Effective electron mass and mean nearest-neighbour distance calculated for crystals of three elements

Using VASP 6.6.1, we computed the effective electron mass and mean nearest-neighbour distance of 9 crystals of three elements at the PBEsol level. The results are listed in the table.

```
crystal             electron mass (mₑ)  mean nearest-neighbour distance (Å)
K5AuAs2 (P6_3/mmc)               0.230                               2.9845
ZnCd2Te3 (Cmc2_1)                0.067                               2.6915
ZnHgS2 (Pmc2_1)                  0.076                               2.3772
MgGa2Te4 (I-4)                   0.336                               2.6558
ScBN2 (Pmc2_1)                   0.918                               1.7085
Si6GeC7 (R3m)                    0.418                               1.8914
MgCd4S5 (I-4)                    0.154                               2.4857
Si3SnO8 (Imm2)                   0.367                               1.7953
ZrHf5N8 (I-4)                    0.564                               2.0379
```

For the majority of entries, a crystal whose mean nearest-neighbour distance is larger than that of another has a smaller effective electron mass. For K5AuAs2 and ZnHgS2 the trend is reversed: K5AuAs2 has the larger mean nearest-neighbour distance of the two (2.9845 Å against 2.3772 Å), while its effective electron mass is larger (0.230 mₑ against 0.076 mₑ). Values of the mean nearest-neighbour distance span the interval between 1.7085 Å, found for ScBN2, and 2.9845 Å, found for K5AuAs2.